### Computed work function and net spin moment per atom for a set of films with (11-20) faces

Listed below are 12 films with (11-20) faces with their work function and net spin moment per atom, calculated in GPAW at the PBE level. The crystal structures were relaxed beforehand with PBEsol.

```
crystal          crystal structure                    film  work function (eV)  net moment per atom (μB)
VC(11-20)                  WC type                   9.8 Å               3.832                       0.1
CoRh(11-20)                   R-3m                   6.5 Å               4.470                       1.2
CoCu(11-20)                   R-3m                   4.9 Å               3.792                       0.9
Co3CuPd2(11-20)                  –  8 Å, Cu at the surface               4.414                       1.0
FeCo(11-20)                WC type                   7.3 Å               3.406                       2.2
VTl2CS(11-20)                P-6m2                   6.9 Å               3.411                       0.2
NiCu(11-20)                WC type                   7.4 Å               4.472                       0.2
CoCuPt(11-20)                 P3m1                   4.0 Å               4.797                       0.8
CoAg(11-20)                      –  8 Å, Ag at the surface               4.208                       0.8
Fe2AsI(11-20)                P-6m2                   7.5 Å               4.176                       1.3
FeCo3Pd2(11-20)                  –  8 Å, Fe at the surface               4.027                       1.5
FePd(11-20)                   R-3m                   6.7 Å               4.407                       1.6
```

The net spin moment per atom is largest for FeCo(11-20), at 2.2 μB, and smallest for VC(11-20), at 0.1 μB. Within this table, knowing the net spin moment per atom of a crystal does not indicate its work function. For the 4 crystals that contain iron, the mean net spin moment per atom is 1.7 μB. The remaining entries average 0.7 μB.